Results for point defects in crystals that contain nitrogen: maximum gap near the Fermi level, substitution energy and distance to the site's neighbours

This table lists the maximum gap near the Fermi level, substitution energy and distance to the site's neighbours of 9 point defects in crystals that contain nitrogen, as calculated with PBEsol in VASP 6.6.1.

```
crystal   crystal structure                      defect  max. gap near the Fermi level (eV)  substitution energy (eV)  mean distance to neighbours (Å)
Si2GeN4              P2_1/m  Al-doped, cell of 28 atoms                               3.621                      -1.0                           1.8395
Al2GaN3              I4/mmm   O-doped, cell of 30 atoms                               2.456                      -0.8                           2.1298
GaAlN2                P-4m2   C-doped, cell of 32 atoms                               2.450                       4.5                           1.9499
YGa4InN6               P3m1   C-doped, cell of 36 atoms                               1.030                       3.3                           2.0489
Hf2SN2             P6_3/mmc   F-doped, cell of 30 atoms                               0.959                      -0.9                           2.9439
MoN2               P6_3/mmc   V-doped, cell of 24 atoms                               0.879                      -0.4                           2.0351
Ge2SiN4                Imma  Bi-doped, cell of 28 atoms                               0.766                       5.7                           2.2075
Sc2GaN3               P-3m1  Cd-doped, cell of 24 atoms                               0.695                       2.9                           2.2903
Sc3InN4              P4/mmm  Pb-doped, cell of 32 atoms                               0.273                       2.2                           2.3515
```

Maximum gap near the Fermi level ranges from 0.273 eV for Pb-doped Sc3InN4 to 3.621 eV for Al-doped Si2GeN4. The table shows a tendency for a larger distance to the site's neighbours to go along with a smaller maximum gap near the Fermi level. One exception is O-doped Al2GaN3: its distance to the site's neighbours is larger than that of V-doped MoN2 (2.1298 Å against 2.0351 Å), yet its maximum gap near the Fermi level is larger (2.456 eV against 0.879 eV). Neutral defects are assumed throughout, and the energies are for exchange of atoms with the pure elements.